Calculated Debye temperature, density, shear modulus and elastic constant C44 of crystals with the half-Heusler structure

Calculations with SevenNet-l3i5, run in SevenNet, provide the Debye temperature, density, shear modulus and elastic constant C44 of the 13 crystals with the half-Heusler structure below.

\begin{tabular}{lrrrr}
\hline
crystal & elastic Debye temperature (K) & density (g/cm³) & shear modulus (GPa) & C44 (GPa) \\
\hline
PdPtSi & 239.3 & 11.630 & 36.6 & 31.9 \\
ThPtSn & 166.1 & 11.417 & 24.7 & 20.9 \\
TaFeSb & 293.9 & 11.268 & 58.8 & 50.8 \\
ZrPtGe & 232.6 & 9.953 & 35.0 & 47.6 \\
ScPtSb & 235.6 & 9.194 & 35.6 & 36.2 \\
NbFeSb & 352.5 & 8.449 & 64.0 & 54.0 \\
VFeSb & 262.2 & 7.831 & 30.0 & 14.4 \\
NbCoSi & 309.7 & 6.574 & 33.9 & 27.9 \\
AlCoCu & 241.9 & 5.831 & 17.4 & 31.5 \\
AlGaCo & 295.8 & 5.675 & 26.9 & 29.6 \\
VCoSi & 381.8 & 5.668 & 41.0 & 44.4 \\
AlGaCu & 277.4 & 5.457 & 23.9 & 27.1 \\
LiZnAs & 327.8 & 4.576 & 30.6 & 35.5 \\
\hline
\end{tabular}

A higher elastic constant C44 generally goes along with a higher shear modulus in this table, although the trend is not strict. One exception involves AlCoCu and VFeSb. The elastic constant C44 of AlCoCu (31.5 GPa) exceeds that of VFeSb (14.4 GPa), while its shear modulus (17.4 GPa) is lower than that of VFeSb (30.0 GPa). ZrPtGe and PdPtSi also break the tendency. The elastic constant C44 of ZrPtGe is higher (47.6 GPa against 31.9 GPa), but its shear modulus is lower, at 35.0 GPa against 36.6 GPa. In the series VFeSb 14.4 GPa, NbFeSb 54.0 GPa, TaFeSb 50.8 GPa, one element moves down its group of the periodic table, but the elastic constant C44 does not change in one direction throughout. At 54.0 GPa, the elastic constant C44 of NbFeSb is the highest in the table. The lowest elastic constant C44 belongs to VFeSb, with 14.4 GPa. A similar elastic constant C44 does not mean a similar shear modulus: PdPtSi has 31.9 GPa and 36.6 GPa, AlCoCu has 31.5 GPa and 17.4 GPa.